The volume per atom, Young's modulus, band gap and bulk modulus of 6 crystals of space group Fm-3m were computed with SIESTA 5.4.2, using vdW-DF-C09, and are shown in the following table.

```
crystal   volume per atom (Å³)  Young's modulus (GPa)  band gap (eV)  bulk modulus (GPa)
KNaZn2F6                 13.13                  100.5            3.9                  82
CsKMg2F6                 13.92                  125.8            6.7                  78
Li3As                    14.47                   84.8            1.2                  43
CaSiF6                   15.26                   73.2            7.4                  69
Li3Sb                    17.56                   67.7            0.7                  35
Li3Bi                    18.95                   58.4            0.4                  31
```

As a rule, the bulk modulus is lower where the volume per atom is larger, though the rule is not strict. The tendency does not hold for CaSiF6 and Li3As. With 15.26 Å³ against 14.47 Å³, CaSiF6 has the larger volume per atom, but with 69 GPa against 43 GPa, its bulk modulus is higher.